# Table: elastic constant C44, volume per atom and Young's modulus of crystals that contain tungsten

We calculated elastic constant C44, volume per atom and Young's modulus for 11 crystals that contain tungsten. The method was EAM and the program was LAMMPS. The results are collected in the table below.

<table>
<tr><th>crystal</th><th>structure</th><th>C44 (GPa)</th><th>volume per atom (Å³)</th><th>Young's modulus (GPa)</th></tr>
<tr><td>TaW5Mo2</td><td>I4/mmm</td><td>137.0</td><td>16.08</td><td>348.3</td></tr>
<tr><td>WMo2</td><td>I4/mmm</td><td>125.9</td><td>15.80</td><td>347.3</td></tr>
<tr><td>W5Mo3</td><td>R32</td><td>147.5</td><td>16.61</td><td>331.5</td></tr>
<tr><td>TaW7</td><td>P-4m2</td><td>99.9</td><td>16.81</td><td>323.5</td></tr>
<tr><td>Ti2TaW5</td><td>I4/mmm</td><td>128.5</td><td>16.46</td><td>287.8</td></tr>
<tr><td>TaFe8W3</td><td>P3m1</td><td>87.4</td><td>12.86</td><td>260.4</td></tr>
<tr><td>TaNiWMo</td><td>F-43m</td><td>103.5</td><td>15.31</td><td>223.3</td></tr>
<tr><td>TaFe2W</td><td>Heusler</td><td>111.2</td><td>13.68</td><td>217.5</td></tr>
<tr><td>TaAg4W3</td><td>Im-3m</td><td>123.7</td><td>16.79</td><td>215.0</td></tr>
<tr><td>PtW2</td><td>fluorite</td><td>27.4</td><td>19.14</td><td>90.7</td></tr>
<tr><td>TaAl10W</td><td>P312</td><td>13.8</td><td>16.85</td><td>52.2</td></tr>
</table>

TaW5Mo2 has the highest Young's modulus in the table, 348.3 GPa. At the other end, TaAl10W has the lowest Young's modulus, 52.2 GPa. Compare the columns for Young's modulus and elastic constant C44. Where the Young's modulus is higher, the elastic constant C44 is mostly higher too. Not every pair fits. Compare TaW7 (Young's modulus 323.5 GPa, elastic constant C44 99.9 GPa) with TaAg4W3 (Young's modulus 215.0 GPa, elastic constant C44 123.7 GPa). The Young's modulus is higher for TaW7, and yet the elastic constant C44 is lower.